**Calculated elastic constant C33, maximum zone-centre phonon frequency without LO shift and elastic constant C12 of crystals of space group I4mm**

The table contains 7 crystals of space group I4mm. For each crystal it shows the elastic constant C33, maximum zone-centre phonon frequency without LO shift and elastic constant C12, calculated with MACE-MPA-0 in MACE.

| crystal | C33 (GPa) | max. phonon at Γ, no LO shift (cm⁻¹) | C12 (GPa) |
|---|---|---|---|
| Ir4SiGe3 | 289 | 292.9 | 124.29 |
| Zn2FeRu3Si2 | 243 | 319.0 | 111.77 |
| ZrTi3CrN5 | 446 | 533.4 | 197.41 |
| TiAlCo | 154 | 295.2 | 103.12 |
| ZrTi2N2O | 314 | 545.2 | 194.61 |
| Ta3W4 | 377 | 169.0 | 202.83 |
| Ni4SiGe3 | 337 | 336.1 | 72.07 |

The highest maximum zone-centre phonon frequency without LO shift in the table belongs to ZrTi2N2O (545.2 cm⁻¹), and the lowest to Ta3W4 (169.0 cm⁻¹). In this table, the maximum zone-centre phonon frequency without LO shift and the elastic constant C33 show no clear relation. For the 3 crystals that contain titanium, the mean maximum zone-centre phonon frequency without LO shift is 457.9 cm⁻¹, compared with 279.2 cm⁻¹ for the others. For Ir4SiGe3 and TiAlCo, the maximum zone-centre phonon frequency without LO shift is 292.9 cm⁻¹ and 295.2 cm⁻¹, respectively, which is nearly the same. The elastic constant C33 is 289 GPa and 154 GPa, which is clearly different.